### Crystals of four elements: calculated elastic constant C11, elastic constant C44, elastic constant C12 and density

For 7 crystals of four elements we collect here the elastic constant C11, elastic constant C44, elastic constant C12 and density, obtained from calculations with LDA in VASP 6.6.1.

| crystal | structure | C11 (GPa) | C44 (GPa) | C12 (GPa) | density (g/cm³) |
|---|---|---|---|---|---|
| MgCdPI | P3m1 | 76.3 | 1.9 | 41.1 | 4.172 |
| RbKIBr | R3m | 27.1 | 14.2 | 9.4 | 3.582 |
| InAgAuPd | F-43m | 152.2 | 72.8 | 161.4 | 13.202 |
| Sr2ZrSnO6 | Fm-3m | 347.4 | 78.6 | 89.1 | 5.955 |
| NbNiWMo | F-43m | 279.8 | 95.7 | 255.4 | 12.264 |
| Y2Al3GaN6 | P3m1 | 397.2 | 109.7 | 147.8 | 5.568 |
| CoNiSiGe | P4mm | 213.9 | 115.4 | 217.0 | 7.824 |

Crystals with a higher density mostly show a higher elastic constant C12 too, even if a few do not follow this pattern. One exception is InAgAuPd: its density of 13.202 g/cm³ is higher than that of NbNiWMo (12.264 g/cm³), but its elastic constant C12, 161.4 GPa, is lower than the 255.4 GPa of NbNiWMo. The density is highest for InAgAuPd (13.202 g/cm³) and lowest for RbKIBr (3.582 g/cm³).